### Calculated distance to the site's neighbours and change in volume per atom of point defects in crystals that contain gallium

This table holds 8 point defects in crystals that contain gallium. Each row gives the distance to the site's neighbours and change in volume per atom, calculated with PBEsol in the unnamed plane-wave code.

\begin{tabular}{lrrrr}
\hline
crystal & crystal structure & defect & mean distance to neighbours (Å) & change in volume (\%) \\
\hline
GaN & rock salt & 25\% Co & 2.081 & -4.0 \\
LaGaO3 & R-3c & Al-doped, cell of 40 atoms & 1.913 & -1.0 \\
GaAg3 & Cu3Au type & Zn-doped, cell of 32 atoms & 2.841 & -0.4 \\
GaInAg2Te4 & I-4 & Ti-doped, cell of 40 atoms & 2.645 & 0.5 \\
Ga4SnSb2Te & I-42m & Hg-doped, cell of 32 atoms & 2.769 & 0.6 \\
GaAlN2 & P3m1 & 8.33\% Ti & 1.977 & 0.9 \\
ZnGa2S4 & P-42m & As-doped, cell of 28 atoms & 2.411 & 1.3 \\
GaFeCo2 & Heusler & Ir-doped, cell of 32 atoms & 2.516 & 1.6 \\
\hline
\end{tabular}

Al-doped LaGaO3 shows the smallest distance to the site's neighbours, 1.913 Å. Zn-doped GaAg3 shows the largest, 2.841 Å. Compare the change in volume per atom with the distance to the site's neighbours. No clear trend links them in this set.